# Distance to the site's neighbours and maximum gap near the Fermi level of point defects in crystals that contain indium

The table below lists the distance to the site's neighbours and maximum gap near the Fermi level of 7 point defects in crystals that contain indium. All values were calculated with PBEsol in the unnamed plane-wave code.

```
crystal     crystal structure                             defect  mean distance to neighbours (Å)  max. gap near the Fermi level (eV)
GaInS2                      –  Cd-doped, sheet, cell of 36 atoms                           2.5956                                1.39
AlGaIn2P4                  Pm                           6.25% Si                           2.4790                                0.97
NbInO4                   P2/c         Se-doped, cell of 24 atoms                           2.4652                                2.33
Al3InAs3P                  Pm         Ga-doped, cell of 32 atoms                           2.4398                                1.23
Al2GaIn2P5                R3m         Si-doped, cell of 40 atoms                           2.2857                                0.89
InCd2AgS4               I-42m         Al-doped, cell of 40 atoms                           2.2754                                0.70
YSc2InN4                I-4m2                           12.5% Ti                           2.2014                                0.47
```

When the crystals are compared in pairs, the one with the larger maximum gap near the Fermi level usually also has the larger distance to the site's neighbours. The trend does not hold everywhere. Compared with Cd-doped GaInS2, Se-doped NbInO4 has a larger maximum gap near the Fermi level (2.33 eV against 1.39 eV), but its distance to the site's neighbours is smaller (2.4652 Å against 2.5956 Å).